For 11 crystals of three elements, the mean nearest-neighbour distance and Debye temperature given here were computed with PET-OMat-S, using UPET.

| crystal | mean nearest-neighbour distance (Å) | elastic Debye temperature (K) |
|---|---|---|
| Ta3WO8 (Cmmm) | 2.03 | 451.99 |
| LaPd2As2 (P4/mmm) | 2.73 | 219.54 |
| TiNb3N4 (Pmm2) | 2.19 | 684.91 |
| Al3FeNi4 (Cmmm) | 2.48 | 429.89 |
| Ni3PtSi4 (Pm) | 2.32 | 417.12 |
| NbPt2Si3 (Pmc2_1) | 2.47 | 368.45 |
| TiIrSi2 (Pmn2_1) | 2.49 | 283.75 |
| TaCo4W (F-43m) | 2.49 | 425.87 |
| Zr4CN3 (C2/m) | 2.30 | 642.10 |
| V2CrRh5 (Cm) | 2.61 | 439.03 |
| LaGa3Rh (I4mm) | 2.63 | 218.25 |

There is a broad tendency for the Debye temperature to move opposite to the mean nearest-neighbour distance, so that a larger mean nearest-neighbour distance mostly comes with a lower Debye temperature. Among the crystals that break the pattern are V2CrRh5 and NbPt2Si3, where a larger mean nearest-neighbour distance for V2CrRh5 (2.61 Å against 2.47 Å) goes with a higher Debye temperature (439.03 K against 368.45 K).

No crystal here exceeds TiNb3N4 in Debye temperature, and none falls below LaGa3Rh, whose value of 218.25 K compares with 684.91 K for TiNb3N4. The crystals V2CrRh5 and LaGa3Rh have nearly the same mean nearest-neighbour distance, 2.61 Å and 2.63 Å, but their Debye temperature differs clearly, at 439.03 K and 218.25 K.